Computed density of states near the Fermi level, Fermi velocity and formation energy across a set of crystals of two elements

Using VASP, the density of states near the Fermi level, Fermi velocity and formation energy of the 16 crystals of two elements collected in this table were computed with PBE. The mean atomic mass is not a calculated result but follows directly from the chemical formula.

| crystal | DOS within 0.2 eV of the Fermi level (states/eV per atom) | mean Fermi velocity (×10⁵ m/s) | mean atomic mass (u) | formation energy (eV/atom) |
|---|---|---|---|---|
| GaSn (CsCl type) | 0.49 | 13.416 | 94.22 | 0.06 |
| SnSb (rock salt) | 0.47 | 13.131 | 120.23 | 0.01 |
| GeAs (I4mm) | 0.27 | 12.857 | 73.78 | 0.05 |
| AlAg3 (Cu3Au type) | 0.30 | 11.761 | 87.65 | -0.05 |
| CuAu (WC type) | 0.31 | 11.099 | 130.26 | 0.02 |
| BAs (NiAs type) | 0.32 | 11.090 | 42.87 | 0.98 |
| ZrN (rock salt) | 0.34 | 10.102 | 52.62 | -1.76 |
| AlSn (C2/m) | 0.54 | 9.591 | 72.85 | 0.15 |
| GaP (rock salt) | 0.55 | 8.047 | 50.35 | -0.01 |
| RhW (P4/mmm) | 0.49 | 7.303 | 143.38 | -0.16 |
| TaIr (P4/mmm) | 0.74 | 6.295 | 186.58 | -0.59 |
| AgTe (zinc blende) | 0.89 | 5.453 | 117.73 | 0.06 |
| TaCu (P4/nmm) | 0.94 | 3.192 | 122.25 | 0.15 |
| NiPt (WC type) | 1.77 | 2.457 | 126.89 | -0.02 |
| Rh3Ge (Cu3Au type) | 1.23 | 2.416 | 95.34 | -0.20 |
| NiMo (P4/nmm) | 1.26 | 2.123 | 77.32 | 0.07 |

Of all entries, NiMo has the lowest Fermi velocity at 2.123 ×10⁵ m/s, whereas GaSn reaches 13.416 ×10⁵ m/s, the highest Fermi velocity listed. In most cases, a higher density of states near the Fermi level goes together with a lower Fermi velocity. Compared with CuAu, GaSn has a higher density of states near the Fermi level (0.49 states/eV per atom vs. 0.31 states/eV per atom) and still a higher Fermi velocity (13.416 ×10⁵ m/s vs. 11.099 ×10⁵ m/s), contrary to the trend.